### Calculated maximum atomic spin moment and maximum gap near the Fermi level of point defects in crystals that contain oxygen

What follows is a table of maximum atomic spin moment and maximum gap near the Fermi level for 8 point defects in crystals that contain oxygen, computed with VASP 6.6.1 at the r2SCAN level.

```json
[
  {"crystal": "MgZnO2", "crystal structure": "P3m1", "defect": "Zn vacancy (site 1 of 3), cell of 47 atoms", "max. spin moment of an atom (μB)": 0.2, "max. gap near the Fermi level (eV)": 2.958},
  {"crystal": "V2O5", "crystal structure": "Pmmn", "defect": "Zr-doped, cell of 28 atoms", "max. spin moment of an atom (μB)": 0.7, "max. gap near the Fermi level (eV)": 1.459},
  {"crystal": "HfO2", "crystal structure": "Pca2_1", "defect": "Hf vacancy, cell of 23 atoms", "max. spin moment of an atom (μB)": 0.8, "max. gap near the Fermi level (eV)": 3.577},
  {"crystal": "Mg6NiO8", "crystal structure": "Fm-3m", "defect": "Li interstitial, cell of 61 atoms", "max. spin moment of an atom (μB)": 0.8, "max. gap near the Fermi level (eV)": 0.612},
  {"crystal": "LuVO4", "crystal structure": "I4_1/a", "defect": "close pair of Se dopants, cell of 24 atoms", "max. spin moment of an atom (μB)": 1.0, "max. gap near the Fermi level (eV)": 0.832},
  {"crystal": "LaAlO3", "crystal structure": "R-3c", "defect": "25% Ni", "max. spin moment of an atom (μB)": 1.0, "max. gap near the Fermi level (eV)": 1.393},
  {"crystal": "MnHO2", "crystal structure": "P2_1/c", "defect": "H vacancy, cell of 31 atoms", "max. spin moment of an atom (μB)": 3.7, "max. gap near the Fermi level (eV)": 0.375},
  {"crystal": "Mn3O4", "crystal structure": "I4_1/amd", "defect": "16.7% Zn", "max. spin moment of an atom (μB)": 4.4, "max. gap near the Fermi level (eV)": 0.586}
]
```

The maximum gap near the Fermi level ranges from 0.375 eV for the H vacancy in MnHO2 up to 3.577 eV for the Hf vacancy in HfO2. The maximum atomic spin moments and maximum gaps near the Fermi level in the table broadly move in opposite directions, so that a crystal with a larger maximum atomic spin moment usually has a smaller maximum gap near the Fermi level. One departure from this trend is LaAlO3 with 25% Ni: its maximum atomic spin moment of 1.0 μB is larger than that of the Li interstitial in Mg6NiO8 (0.8 μB), yet its maximum gap near the Fermi level, 1.393 eV, is larger than the 0.612 eV of the Li interstitial in Mg6NiO8.